**Crystals of space group R3m: effective electron mass and effective hole mass**

Values of effective electron mass and effective hole mass for 11 crystals of space group R3m are given below. They were computed with GPAW 26.7.0 using GLLB-SC. All structures had been relaxed beforehand using PBE+D3(BJ). The column for mean atomic mass is computed from the formula alone.

\begin{tabular}{lrrr}
\hline
crystal & mean atomic mass (u) & electron mass (mₑ) & hole mass (mₑ) \\
\hline
InSe & 96.90 & 0.1 & 0.178 \\
Bi2Te2S & 141.04 & 0.2 & 0.174 \\
InSbTeSe2 & 104.42 & 0.2 & 0.515 \\
CaMgPI & 55.56 & 0.5 & 0.635 \\
CaMgPBr & 43.82 & 0.5 & 0.632 \\
WS2 & 82.65 & 0.5 & 0.633 \\
MoSe2 & 84.63 & 0.6 & 0.915 \\
MoSeS & 68.99 & 0.6 & 0.751 \\
MoS2 & 53.36 & 0.6 & 0.709 \\
YInSe2S & 78.75 & 0.6 & 0.704 \\
ScBiTeSe2 & 107.90 & 0.9 & 0.716 \\
\hline
\end{tabular}

Effective hole mass and effective electron mass tend to rise together across the table. One exception: effective hole mass is 0.915 mₑ for MoSe2 and 0.716 mₑ for ScBiTeSe2, while effective electron mass is 0.6 mₑ for MoSe2 and 0.9 mₑ for ScBiTeSe2, so the effective electron mass of MoSe2 is smaller despite its larger effective hole mass. Crystals that contain molybdenum (3 entries) have a mean effective hole mass of 0.792 mₑ, the others one of 0.523 mₑ.